Survey of band gap and mean nearest-neighbour distance across crystals that contain cadmium

For 8 crystals that contain cadmium, the band gap and mean nearest-neighbour distance were calculated with WC using GPAW, and the results are collected in the table below. With WC, calculated band gaps tend to come out smaller than those measured.

| crystal | structure | band gap (eV) | mean nearest-neighbour distance (Å) |
|---|---|---|---|
| Cd2SeS | P-4m2 | 0.658 | 2.55 |
| In2CdSe4 | P-42m | 0.846 | 2.61 |
| GaInCdSiAs4 | I-4 | 0.209 | 2.45 |
| CdPbS2 | Pmn2_1 | 1.006 | 2.68 |
| NaCdCl3 | cubic perovskite | 1.728 | 2.77 |
| BeCd2HgTe4 | Pmm2 | 0.614 | 2.62 |
| CdPbSe2 | Pmn2_1 | 0.564 | 2.82 |
| CdSe | rock salt | 0.000 | 2.81 |

In this table the mean nearest-neighbour distance and the band gap vary without any obvious connection to one another. The largest band gap in the table belongs to NaCdCl3 (1.728 eV). The smallest band gap belongs to CdSe (0.000 eV).